Volume per atom and density, computed for crystals of four elements

For 9 crystals of four elements, this entry gives volume per atom and density as obtained from PBEsol calculations in VASP. The mean atomic mass is not a calculated result. It follows from the chemical formula.

```
crystal	structure	volume per atom (Å³)	mean atomic mass (u)	density (g/cm³)
NiAg11Sn3Sb	Pm	17.8	107.7	10.06
ScPb2PSe6	Fm-3m	24.4	96.4	6.57
Al2In4SbAs5	Cm	27.3	84.1	5.11
ScNbAl2Sb2	Amm2	19.3	72.6	6.25
TiNb2Co7Mo3	R3m	12.6	71.9	9.49
HfTiSi3Ge	Cm	15.3	63.9	6.92
ZrNb2Mo3C6	P2/m	10.8	53.1	8.15
Ti3Nb2WN6	Cmmm	9.8	49.8	8.39
Li2ScSbS4	C2/m	18.6	38.6	3.45
```

In most cases, a crystal whose volume per atom is larger has a lower density. Against the trend, NiAg11Sn3Sb combines a larger volume per atom than ZrNb2Mo3C6 (17.8 Å³ versus 10.8 Å³) with a higher density (10.06 g/cm³ versus 8.15 g/cm³). Density is mean atomic mass over volume per atom. For NiAg11Sn3Sb the volume per atom is larger than for ZrNb2Mo3C6, but the mean atomic mass, 107.7 u against 53.1 u, is larger by more, so NiAg11Sn3Sb ends up denser. Among the 4 crystals that contain niobium, the volume per atom averages 13.1 Å³. The remaining crystals average 20.7 Å³. Of the crystals listed, Al2In4SbAs5 has the largest volume per atom, 27.3 Å³, and Ti3Nb2WN6 the smallest, 9.8 Å³.